### Calculated density of states at the Fermi level and density of states near the Fermi level of crystals that contain silicon

All of the numbers in the following table come from calculations with PBEsol, run in SIESTA. They give the density of states at the Fermi level and density of states near the Fermi level of 6 crystals that contain silicon.

| crystal | DOS at the Fermi level (states/eV per atom) | DOS within 0.2 eV of the Fermi level (states/eV per atom) |
|---|---|---|
| RuSi2 (fluorite) | 0.864 | 0.74 |
| TiSi2 (Fddd) | 0.374 | 0.36 |
| CoSi2 (fluorite) | 0.343 | 0.34 |
| HfSi2 (Fddd) | 0.299 | 0.30 |
| TiSi (rock salt) | 0.273 | 0.30 |
| Si3C (P-4m2) | 0.138 | 0.14 |

The density of states at the Fermi level and the density of states near the Fermi level generally go up together here: where the density of states at the Fermi level is higher, the density of states near the Fermi level is usually higher too. Reading down the column, we find that the density of states at the Fermi level is highest for RuSi2, at 0.864 states/eV per atom, and lowest for Si3C, at 0.138 states/eV per atom.